Mean nearest-neighbour distance, surface energy and band gap across a set of films with (11-20) faces

The table lists 10 films with (11-20) faces together with their mean nearest-neighbour distance, surface energy and band gap, as calculated with PBEsol in the unnamed plane-wave code.

```
crystal	crystal structure	film	mean nearest-neighbour distance (Å)	surface energy (J/m²)	band gap (eV)
TiWC2(11-20)	R-3m	4.6 Å	2.08	3.49	0.000
ZnMoN2(11-20)	P6_3/mmc	4.3 Å	1.89	2.67	0.000
AuPt(11-20)	WC type	5.6 Å	2.61	1.73	0.000
CoAgO2(11-20)	P6_3/mmc	5.7 Å	1.89	1.52	0.000
ScP(11-20)	P6_3/mmc	7.4 Å	2.54	1.51	0.000
Al2O3(11-20)	R3m	6.0 Å	1.78	1.22	4.039
CuScO2(11-20)	R-3m	8.0 Å	1.87	1.13	2.188
AlIn2P3(11-20)	P3m1	6.1 Å	2.43	0.80	0.611
AlGa4As5(11-20)	R3m	8.0 Å	2.43	0.71	0.933
K2ZnCdBi2(11-20)	P-6m2	4.8 Å	2.88	0.38	1.017
```

Of the crystals in the table, TiWC2(11-20) has the highest surface energy, at 3.49 J/m², and K2ZnCdBi2(11-20) the lowest, at 0.38 J/m². Where the surface energy is higher, the band gap is usually smaller. The trend does not hold for Al2O3(11-20) compared with AlGa4As5(11-20). With 1.22 J/m² against 0.71 J/m², Al2O3(11-20) has the higher surface energy, but its band gap of 4.039 eV is larger than that of AlGa4As5(11-20), which is 0.933 eV.